## Table of band gaps for crystals of space group R-3m

Calculations with HSE06@PBE in GPAW yield the band gaps of 8 crystals of space group R-3m, which the table collects. The crystal structures had been relaxed beforehand with PBE. Only the mean atomic mass comes from the formula. It is not an outcome of the calculations.

```
crystal  band gap (eV)  mean atomic mass (u)
MgCN2             5.11                  16.1
Si5GeN8           3.63                  23.2
ZrSn3S8           1.51                  58.7
Ca2NF             2.99                  28.3
CaCN2             4.74                  20.0
CsRbH2            3.45                  55.1
SrCN2             4.31                  31.9
K5AuSb2           1.35                  79.5
```

The mean atomic mass and the band gap mostly move in opposite directions: crystals with a higher mean atomic mass usually show a smaller band gap. CsRbH2 and Ca2NF depart from this pattern. The mean atomic mass is higher for CsRbH2 (55.1 u) than for Ca2NF (28.3 u), yet the band gap of CsRbH2, at 3.45 eV, is larger than the 2.99 eV found for Ca2NF. One element changing down its group gives the series MgCN2 5.11 eV, CaCN2 4.74 eV, SrCN2 4.31 eV, and in it the band gap falls without interruption. The largest band gap in the table belongs to MgCN2, the smallest band gap to K5AuSb2. A mean band gap of 4.72 eV is found for the 3 crystals that contain carbon, compared with 2.59 eV for the rest.